For 9 crystals of space group Pm that contain iodine, mean nearest-neighbour distance and band gap were calculated with PBEsol, using VASP. As usual for PBEsol, the calculated band gaps are likely smaller than measured values. Some of these crystals exist only on paper. Calculations like these do not tell whether all of them can be made.

| crystal | mean nearest-neighbour distance (Å) | band gap (eV) |
|---|---|---|
| Li4H8IBr2ClO4 | 1.47 | 4.11 |
| Li4H8I3ClO4 | 1.51 | 3.52 |
| Bi4IBr3O4 | 2.49 | 2.19 |
| Sb4SeS3I4 | 2.74 | 1.20 |
| Sb4Se3SI4 | 2.79 | 1.08 |
| AgAu3Hg4Te4I4 | 2.71 | 0.43 |
| Sb4P3I3 | 2.76 | 0.00 |
| Au2P3TeI2 | 2.54 | 0.00 |
| Au2PTe3I2 | 2.75 | 0.00 |

The mean nearest-neighbour distance and the band gap tend to move in opposite directions: a larger mean nearest-neighbour distance mostly comes with a smaller band gap. Compare Sb4Se3SI4 and Au2P3TeI2: the mean nearest-neighbour distance is larger for Sb4Se3SI4 (2.79 Å, against 2.54 Å), but the band gap is larger (1.08 eV, against 0.00 eV). Split by whether they contain oxygen, the crystals give mean band gap values of 3.27 eV (3 crystals) and 0.45 eV (the rest).